# Calculated work function and density of states near the Fermi level of films that contain molybdenum

The work function and density of states near the Fermi level given below for 8 films that contain molybdenum were obtained from PBEsol+SOC calculations performed with GPAW. The crystal structures had previously been relaxed with PBE.

```
crystal	crystal structure	film	work function (eV)	DOS within 0.2 eV of the Fermi level (states/eV per atom)
TaNb2W2Mo(010)	–	9 Å, Ta at the surface	4.8	0.86
Mo3Si2Ge4(001)	–	12 Å, Si at the surface	4.5	0.54
MoSiGe(110)	I4mm	7.0 Å	4.3	0.71
Al2Mo3Ge4(001)	–	12 Å, Al at the surface	3.5	0.77
RuMo(0001)	–	9 Å, Mo at the surface	5.0	0.91
NbWMo(010)	–	9 Å, Mo at the surface	4.6	0.86
Mo3Ge4As2(001)	–	12 Å, As at the surface	4.8	0.78
MoGe2(001)	–	12 Å, Ge at the surface	4.5	0.67
```

The density of states near the Fermi level ranges from 0.54 states/eV per atom for Mo3Si2Ge4(001) to 0.91 states/eV per atom for RuMo(0001). As a rule, though not in every case, the density of states near the Fermi level is higher for crystals whose work function is larger.

Mo3Si2Ge4(001) and Al2Mo3Ge4(001) depart from this trend: Mo3Si2Ge4(001) has the larger work function (4.5 eV against 3.5 eV), yet its density of states near the Fermi level is lower (0.54 states/eV per atom against 0.77 states/eV per atom). Taking the 5 entries that contain germanium separately, we obtain a mean density of states near the Fermi level of 0.69 states/eV per atom, against 0.88 states/eV per atom for the rest of the table.